The volume per atom, minimum optical phonon frequency and maximum zone-centre phonon frequency without LO shift in the following table are calculated values. They were obtained with PBEsol in VASP for 7 crystals of four elements.

```
crystal     structure  volume per atom (Å³)  min. optical phonon at Γ (cm⁻¹)  max. phonon at Γ, no LO shift (cm⁻¹)
ScGaHgO4          R3m                 12.52                               25                                 631.9
TiNbPC            R3m                 12.89                              201                                 588.3
BaAl2B2O7         R32                 14.84                               31                                1275.8
Cs2NaScF6       Fm-3m                 16.99                               74                                 480.6
KNa2BiF6        Fm-3m                 20.66                             −137                                 488.0
SnPb7Se4S4       Cmmm                 26.83                              −89                                 213.6
CsRbGe2I6          Pm                 41.75                               21                                 183.8
```

The largest volume per atom in the table belongs to CsRbGe2I6 and the smallest volume per atom to ScGaHgO4. The volume per atom and the maximum zone-centre phonon frequency without LO shift tend to move in opposite directions in this table, although not every pair of crystals follows the pattern. Not every pair fits. Take BaAl2B2O7 (volume per atom 14.84 Å³, maximum zone-centre phonon frequency without LO shift 1275.8 cm⁻¹) and ScGaHgO4 (volume per atom 12.52 Å³, maximum zone-centre phonon frequency without LO shift 631.9 cm⁻¹): BaAl2B2O7 has the larger volume per atom, yet its maximum zone-centre phonon frequency without LO shift is higher. A negative entry in this table is not a true negative frequency but an imaginary one. Its presence shows that the structure is not stable in this form.